## Band gap and in-plane Young's modulus calculated for sheets that contain bromine

The values in the table were obtained from PBEsol calculations in GPAW and cover the band gap and in-plane Young's modulus of 9 sheets that contain bromine.

\begin{tabular}{lrr}
\hline
crystal & band gap (eV) & in-plane Young's modulus (N/m) \\
\hline
YBrO & 4.67 & 111.7 \\
SbBrO & 1.68 & 96.4 \\
BiBrO & 2.35 & 87.3 \\
CrGaS2Br2 & 0.37 & 77.1 \\
InBiPBr & 0.00 & 42.9 \\
MgBr2 & 4.83 & 33.6 \\
Mg2IBr3 & 3.42 & 26.4 \\
ZnSiBr6 & 2.40 & 24.8 \\
ZnGeBr6 & 1.53 & 22.4 \\
\hline
\end{tabular}

MgBr2 gave the largest band gap of all the crystals listed (4.83 eV), and InBiPBr gave the smallest band gap (0.00 eV). In this table, the band gap and the in-plane Young's modulus showed no clear relation.